### Calculated elastic constant C33, elastic constant C44 and elastic constant C13 for crystals of space group R-3m

I ran PBE+D3(BJ) calculations in VASP on 13 crystals of space group R-3m, and the table below collects their elastic constant C33, elastic constant C44 and elastic constant C13. The column for mean atomic mass is derived from each formula, not computed.

<table>
<tr><th>crystal</th><th>C33 (GPa)</th><th>mean atomic mass (u)</th><th>C44 (GPa)</th><th>C13 (GPa)</th></tr>
<tr><td>La2Se3</td><td>33</td><td>103</td><td>6</td><td>18.06</td></tr>
<tr><td>AlP</td><td>183</td><td>29</td><td>35</td><td>37.59</td></tr>
<tr><td>CdPbI4</td><td>21</td><td>138</td><td>6</td><td>8.63</td></tr>
<tr><td>Sb</td><td>53</td><td>122</td><td>45</td><td>28.08</td></tr>
<tr><td>BP</td><td>418</td><td>21</td><td>146</td><td>34.80</td></tr>
<tr><td>Sb4Te5Se</td><td>51</td><td>120</td><td>35</td><td>27.21</td></tr>
<tr><td>GaS</td><td>41</td><td>51</td><td>11</td><td>10.55</td></tr>
<tr><td>MgF2</td><td>32</td><td>21</td><td>24</td><td>29.45</td></tr>
<tr><td>CdBr2</td><td>23</td><td>91</td><td>6</td><td>9.75</td></tr>
<tr><td>MgI2</td><td>22</td><td>93</td><td>6</td><td>6.13</td></tr>
<tr><td>As3P</td><td>60</td><td>64</td><td>59</td><td>31.47</td></tr>
<tr><td>InP</td><td>141</td><td>73</td><td>25</td><td>27.03</td></tr>
<tr><td>Y2Te2S</td><td>53</td><td>93</td><td>16</td><td>14.00</td></tr>
</table>

As a rule, the elastic constant C13 is higher where the elastic constant C44 is higher, with some exceptions. Sb4Te5Se and MgF2 do not fit the tendency. With 35 GPa against 24 GPa, Sb4Te5Se has the higher elastic constant C44, while its elastic constant C13 of 27.21 GPa is lower than the 29.45 GPa of MgF2. The 4 crystals that contain phosphorus have a mean elastic constant C13 of 32.72 GPa. The others average 16.87 GPa. AlP has the highest elastic constant C13 here (37.59 GPa), while MgI2 has the lowest (6.13 GPa).